The following table holds density of states near the Fermi level and work function of 11 films with (100) faces, as computed with LDA in CP2K. We take structures that were relaxed beforehand with r2SCAN, not with the method of these calculations.

```
crystal,crystal structure,film,DOS within 0.2 eV of the Fermi level (states/eV per atom),work function (eV)
Sc3CoC4(100),Immm,3.4 Å,0.9,2.94
V2In(100),I4/mmm,7.9 Å,1.2,3.86
KNi2Sb2P2(100),Immm,9.4 Å,0.5,4.07
In(100),I4/mmm,16.8 Å,0.4,4.08
CrAl(100),P4/nmm,11.9 Å,0.7,4.17
TiMoC(100),I-4m2,4.2 Å,0.7,4.27
Mo2SiC(100),Pmn2_1,7.5 Å,0.8,4.78
CoNiSi4(100),Pmmn,3.8 Å,0.4,4.81
AlCu3(100),Pmmn,4.2 Å,0.4,4.91
NiCu6(100),C2/m,8.3 Å,0.4,4.97
Cd5Se4S(100),Immm,7.9 Å,0.1,5.23
```

The work function is largest for Cd5Se4S(100) (5.23 eV) and smallest for Sc3CoC4(100) (2.94 eV). We see a general tendency for a larger work function to go with a lower density of states near the Fermi level. Mo2SiC(100) and KNi2Sb2P2(100) do not fit the tendency. With the larger work function (4.78 eV against 4.07 eV), Mo2SiC(100) still has the higher density of states near the Fermi level (0.8 states/eV per atom against 0.5 states/eV per atom). One more counterexample comes from TiMoC(100) and In(100). For work function, we get 4.27 eV for TiMoC(100) and 4.08 eV for In(100). For density of states near the Fermi level, we get 0.7 states/eV per atom for TiMoC(100) and 0.4 states/eV per atom for In(100). So TiMoC(100) has the larger work function but the higher density of states near the Fermi level.